Crystals that contain lithium: product of resistivity and mean free path and density of states near the Fermi level

The table below lists product of resistivity and mean free path and density of states near the Fermi level for 8 crystals that contain lithium, all calculated with PBE in VASP 6.6.1.

```
crystal            resistivity × mean free path (×10⁻¹⁶ Ω m²)  DOS within 0.2 eV of the Fermi level (states/eV per atom)
LiNi3C (Pm-3m)                                         11.651                                                      0.861
LiGa2Rh (Heusler)                                       8.055                                                      0.412
Li2InAg (F-43m)                                         9.989                                                      0.331
LiAg (WC type)                                          9.665                                                      0.320
LiPt (WC type)                                          9.783                                                      0.314
Li2AgPb (F-43m)                                        13.252                                                      0.278
LiAu (NiAs type)                                       15.774                                                      0.251
Li3Ga2 (R-3m)                                          15.361                                                      0.191
```

Crystals with a higher density of states near the Fermi level mostly have a smaller product of resistivity and mean free path, though not in every case. Not every crystal follows the trend. For LiNi3C the density of states near the Fermi level is 0.861 states/eV per atom, higher than the 0.320 states/eV per atom of LiAg, and still its product of resistivity and mean free path (11.651 ×10⁻¹⁶ Ω m²) is larger than that of LiAg (9.665 ×10⁻¹⁶ Ω m²). The highest density of states near the Fermi level in the table belongs to LiNi3C at 0.861 states/eV per atom, and the lowest to Li3Ga2 at 0.191 states/eV per atom.